**Single layers: maximum atomic spin moment and mean nearest-neighbour distance**

For 12 single layers, the table gives the maximum atomic spin moment and mean nearest-neighbour distance that WC calculations in SIESTA yield.

<table>
<tr><th>crystal</th><th>max. spin moment of an atom (μB)</th><th>mean nearest-neighbour distance (Å)</th></tr>
<tr><td>CrFeO4</td><td>1.973</td><td>1.886</td></tr>
<tr><td>CrClO</td><td>2.859</td><td>2.081</td></tr>
<tr><td>V2Br3F3</td><td>1.989</td><td>2.183</td></tr>
<tr><td>NiIF</td><td>1.352</td><td>2.339</td></tr>
<tr><td>CrPCl</td><td>2.343</td><td>2.346</td></tr>
<tr><td>CrSbS3</td><td>3.143</td><td>2.412</td></tr>
<tr><td>HfVSe2S2</td><td>1.157</td><td>2.465</td></tr>
<tr><td>NiICl</td><td>1.319</td><td>2.519</td></tr>
<tr><td>MnCl2</td><td>4.618</td><td>2.520</td></tr>
<tr><td>NiIBr</td><td>1.296</td><td>2.602</td></tr>
<tr><td>ZrTaMoSe6</td><td>0.755</td><td>2.603</td></tr>
<tr><td>MnBi2Te4</td><td>4.341</td><td>2.983</td></tr>
</table>

Of all entries, MnCl2 has the largest maximum atomic spin moment, at 4.618 μB, and ZrTaMoSe6 the smallest maximum atomic spin moment, at 0.755 μB. Across the table, the mean nearest-neighbour distance and the maximum atomic spin moment vary without any evident connection.